A table of minimum direct gap and effective hole mass for crystals that contain phosphorus

This table lists the minimum direct gap and effective hole mass of 14 crystals that contain phosphorus. The values were calculated with rev-vdW-DF2 in VASP.

| crystal | structure | minimum direct gap (eV) | hole mass (mₑ) |
|---|---|---|---|
| AlB5P6 | Pm | 0.58 | 0.352 |
| AlSnPS | P3m1 | 0.73 | 0.315 |
| LiPO3 | R3m | 3.29 | 2.362 |
| NiPS3 | C2/m | 0.62 | 0.760 |
| CdPSe3 | R-3 | 1.26 | 0.943 |
| AlPN2 | C2/m | 1.65 | 0.953 |
| AlB4P2N3 | Cm | 1.55 | 0.505 |
| Al3PSeS2 | Cm | 1.62 | 0.932 |
| SiGeP2 | R3m | 1.53 | 0.506 |
| P2TeSeS | C2/m | 0.56 | 0.354 |
| AlB3P2N2 | Cm | 0.86 | 0.451 |
| GaB3P2N2 | P-6m2 | 0.70 | 0.207 |
| CdSnP2S6 | R-3 | 1.41 | 1.097 |
| GePSe3 | C2/m | 0.83 | 0.420 |

The table spans values of the minimum direct gap from 0.56 eV to 3.29 eV. The top value is found for LiPO3. The bottom value is found for P2TeSeS. The minimum direct gap and the effective hole mass seem to rise together. There may be exceptions to this. The trend does not hold for AlB4P2N3 and CdPSe3. AlB4P2N3 has a minimum direct gap of 1.55 eV, while CdPSe3 has 1.26 eV. However, AlB4P2N3 has an effective hole mass of 0.505 mₑ, which is smaller than the 0.943 mₑ of CdPSe3. Al3PSeS2 and CdSnP2S6 also do not follow the tendency. Of the two, Al3PSeS2 has the larger minimum direct gap, 1.62 eV compared with 1.41 eV. Its effective hole mass, however, is smaller. It is 0.932 mₑ for Al3PSeS2 and 1.097 mₑ for CdSnP2S6.